# Computed maximum atomic spin moment and maximum gap near the Fermi level for aluminium vacancies in crystals that contain nitrogen

The table that follows reports the maximum atomic spin moment and maximum gap near the Fermi level of 8 aluminium vacancies in crystals that contain nitrogen, each calculated with HSE06@PBE in GPAW 26.7.0. The crystal structures used here had been relaxed beforehand with a different method, PBEsol.

| crystal | crystal structure | defect | max. spin moment of an atom (μB) | max. gap near the Fermi level (eV) |
|---|---|---|---|---|
| Al3BN4 | P-42m | Al vacancy (site 2 of 2), +2.4% biaxial strain in the (001) plane, cell of 31 atoms | 0.22 | 2.28 |
| Ga3AlN4 | P-43m | Al vacancy, cell of 31 atoms | 0.23 | 1.76 |
| GaAl3N4 | P-43m | Al vacancy, cell of 31 atoms | 0.22 | 2.48 |
| GaAlN2 | P3m1 | Al vacancy, cell of 35 atoms | 0.24 | 2.22 |
| Al2Ga2InN5 | Cm | Al vacancy (site 2 of 2), cell of 29 atoms | 0.26 | 0.98 |
| AlGa2N3 | I-4m2 | Al vacancy, cell of 29 atoms | 0.22 | 1.87 |
| Al2GaN3 | Cmc2_1 | Al vacancy (site 1 of 2), cell of 47 atoms | 0.23 | 2.48 |
| Al7GaN8 | Cm | Al vacancy (site 2 of 7), cell of 31 atoms | 0.17 | 3.07 |

The maximum gap near the Fermi level and the maximum atomic spin moment largely run against each other, so a larger maximum gap near the Fermi level mostly comes with a smaller maximum atomic spin moment. Compare the Al vacancy in Al2GaN3 with the Al vacancy in AlGa2N3. The maximum gap near the Fermi level is larger for the Al vacancy in Al2GaN3 (2.48 eV against 1.87 eV), but the maximum atomic spin moment of the Al vacancy in Al2GaN3 is larger (0.23 μB against 0.22 μB). The values of the maximum gap near the Fermi level span from 0.98 eV, found for the Al vacancy in Al2Ga2InN5, to 3.07 eV, found for the Al vacancy in Al7GaN8.